The table below lists the volume per atom and elastic constant C33 of 8 crystals that contain bromine, all calculated with rev-vdW-DF2 in VASP.

```
crystal            volume per atom (Å³)  C33 (GPa)
SrIBr (P3m1)                     40.602       14.9
SnPbBr6 (P312)                   35.643       16.9
GePbBr6 (P312)                   34.519       18.1
CdPb2Br6 (P3m1)                  32.977       19.5
CdIBr (P3m1)                     32.610       21.4
GeIBr (P3m1)                     32.390       22.5
FeBr2 (CdI2 type)                24.214       28.2
HgBr (I4/mmm)                    30.569       87.6
```

Of the crystals listed, SrIBr has the largest volume per atom, at 40.602 Å³, whilst FeBr2 has the smallest, at 24.214 Å³. Taken across the table, the crystals with the higher elastic constant C33 mostly show the smaller volume per atom. Compare HgBr and FeBr2. Although HgBr has the higher elastic constant C33 (87.6 GPa, with 28.2 GPa for FeBr2), its volume per atom is larger, at 30.569 Å³ against 24.214 Å³.